Calculations with PET-MAD-S 1.6+D3(BJ) in UPET provide the volume per atom and bulk modulus of the 18 crystals of three elements shown in the table below. The mean atomic mass given in the table is not a result of the calculations but follows directly from the formula.

```
crystal           volume per atom (Å³)  mean atomic mass (u)  bulk modulus (GPa)
Al2SiO5 (C2/c)                     8.4                    20              247.86
MgZnF4 (I4_1md)                   11.1                    28              109.45
NaYF4 (R-3m)                      13.6                    31               60.18
YSc4N5 (I4/mmm)                   11.9                    34              184.74
SnSiO4 (F-43m)                    22.1                    35              122.75
Al3As2P (Cm)                      21.8                    44               73.25
TaBiF8 (Cmmm)                     13.2                    54               54.12
ZrSnS4 (P2/m)                     23.0                    56               35.37
GaInS2 (R3m)                      23.7                    62               35.39
ZrSiSe (P4/nmm)                   18.4                    66               93.01
BaPbF4 (P4/nmm)                   17.3                    70               30.42
HfSnS4 (Imma)                     22.9                    71               45.89
TaNbN2 (Imm2)                     10.7                    75              299.01
Ga4Te3Se (P-6m2)                  28.7                    93               27.78
Ta3NbP4 (C2)                      15.5                    95              174.24
W4Se5O3 (Cm)                      17.4                    98               50.82
Hg4Se3S (Cc)                      26.7                   134               22.18
SnPb3I8 (P2/m)                    42.2                   146               12.97
```

The bulk modulus ranges from 12.97 GPa for SnPb3I8 to 299.01 GPa for TaNbN2. As a rule, though with some exceptions, the crystals with a larger volume per atom are those with a lower bulk modulus.

SnSiO4 departs from this trend. Its volume per atom is larger than that of TaBiF8 (22.1 Å³ against 13.2 Å³), yet its bulk modulus is higher (122.75 GPa against 54.12 GPa). The mean bulk modulus is 175.79 GPa among the 3 crystals that contain tantalum and 76.80 GPa among those that do not.